Below are the minimum direct gaps of 8 crystals that contain zirconium, obtained from r2SCAN calculations in VASP 6.6.1. Structural relaxation preceded these calculations and used PBE. The mean atomic mass is not a calculated result but follows directly from the chemical formula.

```
crystal             mean atomic mass (u)  minimum direct gap (eV)
ScZr2TaO8 (I-4)                     44.7                     4.28
ZrHf2GeO8 (P2)                      54.1                     4.21
CsRbZrCl6 (F-43m)                   58.0                     4.12
ZrHfGe2O8 (P2)                      45.2                     3.99
SrZrHfPbO6 (Pm)                     66.1                     3.76
Zr3Si3N8 (P-6)                      33.6                     2.54
BaZrAg2Te4 (Cmm2)                  119.3                     1.80
CsZr2InO6 (P4/mmm)                  52.6                     0.79
```

No crystal in the table exceeds ScZr2TaO8 in minimum direct gap, at 4.28 eV, and none falls below CsZr2InO6, at 0.79 eV. The minimum direct gap and the mean atomic mass show no clear relation in this table.